Each of the 12 crystals of space group Imma that contain oxygen in the table was calculated with SevenNet-l3i5+D3(BJ) in SevenNet 0.13.0, and the table gives the resulting volume per atom, lattice parameter b and formation energy.

```
crystal    volume per atom (Å³)   b (Å)  formation energy (eV/atom)
BaZrPb2O7                14.786  7.7530                       −1.89
Y2NbBiO7                 14.027  7.7152                       −2.75
Y2BiSbO7                 13.945  7.6408                       −2.46
BaZrSn2O7                13.684  7.5785                       −2.35
LaAlO3                   10.906  7.5651                       −3.43
AlInO3                   10.069  7.5123                       −2.30
GeSnBi2O7                12.987  7.3948                       −1.56
BaGe2SnO7                11.937  7.3033                       −1.84
BaHfGe2O7                11.852  7.2830                       −2.35
Y2HfTiO7                 12.413  7.2807                       −3.51
LaYI2O2                  24.918  5.7180                       −2.96
BiSbBr2O2                20.384  5.4598                       −1.28
```

The largest lattice parameter b in the table belongs to BaZrPb2O7 (7.7530 Å), the smallest to BiSbBr2O2 (5.4598 Å). The formation energy and the lattice parameter b vary largely independently of one another across the table.